Point defects in crystals that contain ruthenium: substitution energy, distance to the site's neighbours and change in volume per atom

The substitution energy, distance to the site's neighbours and change in volume per atom tabulated here were calculated for 15 point defects in crystals that contain ruthenium. The calculations used PET-OMat-S and were run in UPET 0.3.1.

```
crystal     crystal structure                      defect  substitution energy (eV)  mean distance to neighbours (Å)  change in volume (%)
YRu2Si2                I4/mmm  La-doped, cell of 25 atoms                       0.2                             3.26                   1.3
Al3CuRu                  I4mm  Sn-doped, cell of 25 atoms                       1.5                             2.77                   2.5
Co3Ru2Si5              P4/mmm  Ni-doped, cell of 40 atoms                       0.3                             2.61                   0.2
RuSb2                    Pnnm  Ag-doped, cell of 24 atoms                       1.4                             2.78                   2.2
Al3Rh2Ru               P4/mmm  Pb-doped, cell of 24 atoms                       3.5                             2.70                   3.5
Co2NiRuSi8             P4/mmm  Al-doped, cell of 24 atoms                       2.0                             2.59                   3.4
Al6Cu2Ru                P-3m1  Pd-doped, cell of 36 atoms                      -1.3                             2.57                   0.7
Al2CuRu                P4/mmm  Cd-doped, cell of 32 atoms                       1.7                             2.68                   1.7
Ru                        fcc  Co-doped, cell of 27 atoms                       0.3                             2.68                  -0.8
RuB2                     Pmmn  Fe-doped, cell of 24 atoms                       0.2                             2.13                  -1.9
ZrRuP                   P-62m  Sb-doped, cell of 27 atoms                       2.3                             2.80                   2.9
Al2NiAgRu                I4mm  In-doped, cell of 25 atoms                      -0.2                             2.92                   1.3
RuTe2                    Pnnm  Bi-doped, cell of 24 atoms                       2.5                             3.01                   6.5
Al4CuRu                  I422  Ga-doped, cell of 24 atoms                       0.2                             3.08                   1.0
ScRu                CsCl type  Zr-doped, cell of 32 atoms                      -0.6                             2.77                   0.3
```

Of the crystals listed, Pb-doped Al3Rh2Ru has the highest substitution energy, at 3.5 eV, and Pd-doped Al6Cu2Ru the lowest substitution energy, at -1.3 eV. There is a general tendency for the substitution energy to be higher where the change in volume per atom is larger, although the pattern is not strict. In-doped Al2NiAgRu and Ni-doped Co3Ru2Si5 illustrate an exception: the change in volume per atom of In-doped Al2NiAgRu (1.3 %) is larger than that of Ni-doped Co3Ru2Si5 (0.2 %), but the substitution energy of In-doped Al2NiAgRu (-0.2 eV) is lower than that of Ni-doped Co3Ru2Si5 (0.3 eV).

Each defect is neutral, and the energies given correspond to exchange of atoms with the pure elements.